For 8 crystals that contain zinc, the table gives the elastic constant C11 and elastic constant C44 as calculated with MACE-MPA-0 in MACE. The column of mean atomic mass needs no calculation. We read it off the formula.

```
crystal              C11 (GPa)  mean atomic mass (u)  C44 (GPa)
Zn2Cd2SO3 (P4/mmm)       189.0                  54.5      29.25
ZnAl4Ni (I422)           164.1                  38.7      35.54
ZnSe3C (R-3c)             65.0                  62.9       9.83
MgZnCd2Se2S2 (P3m1)       72.0                  67.1      14.42
HfZn2GeO6 (R3)           326.5                  47.8      84.43
MgZn3TeS3 (P3m1)          82.8                  55.5      18.57
Mg5ZnS6 (P4/mmm)         140.7                  31.6      50.80
Ba2ZnHgO4 (P4/mmm)       102.5                  75.6      14.54
```

We find the highest elastic constant C11 for HfZn2GeO6, at 326.5 GPa, and the lowest elastic constant C11 for ZnSe3C, at 65.0 GPa. The elastic constant C44 and the elastic constant C11 mostly go up together in this table. Mg5ZnS6 and Zn2Cd2SO3 break the tendency. The elastic constant C44 is higher for Mg5ZnS6 (50.80 GPa, against 29.25 GPa), while the elastic constant C11 is lower for Mg5ZnS6 (140.7 GPa, against 189.0 GPa). Splitting the table, we find a mean elastic constant C11 of 206.0 GPa among the 3 crystals that contain oxygen and 104.9 GPa among the remaining ones.